G0W0@r2SCAN calculations in VASP gave the band gaps listed here for 7 crystals that contain sulfur. Relaxation of the structures had been done with rVV10, ahead of the calculations listed here. The mean atomic mass was derived from the formula alone.

```
crystal          band gap (eV)  mean atomic mass (u)
H5C4SNO4 (P-1)           6.410                  10.9
PH5C4SO4 (P-1)           5.107                  12.0
AsH5C4SO4 (P-1)          4.873                  14.9
ZnS (P6_222)             2.632                  48.7
CdS (P3_221)             1.826                  72.2
HgS (P3_221)             2.128                 116.3
PbS (rock salt)          1.109                 119.6
```

Of the crystals listed, H5C4SNO4 had the largest band gap, 6.410 eV, and PbS the smallest band gap, 1.109 eV. On the whole, a larger band gap went with a lower mean atomic mass in this table. The comparison of HgS with CdS ran the other way. With 2.128 eV against 1.826 eV, HgS had the larger band gap, yet its mean atomic mass of 116.3 u was higher than the 72.2 u of CdS. Averaged over the 3 crystals that contain oxygen, the band gap was 5.463 eV. For the rest it was 1.924 eV.